## Table of band gap and density for crystals of space group Pmn2_1

These are calculated values, not measured ones: band gap and density for 9 crystals of space group Pmn2_1, computed with LDA using CP2K.

```
crystal     band gap (eV)  density (g/cm³)
PbO                   1.6           10.386
FeSbAs                0.0            8.347
Ga2SbAs               0.0            5.596
HgSiB2C               0.0            6.661
GaIn2Sb2As            0.0            5.772
SnO                   1.2            6.313
Zr2SiAs               0.0            6.770
ZrNiSi2               0.0            6.255
GaHO2                 3.6            5.578
```

The band gap does not follow the density in any clear way across these crystals. Averaged over the 3 entries that contain gallium, the density is 5.649 g/cm³. The remaining crystals average 7.455 g/cm³.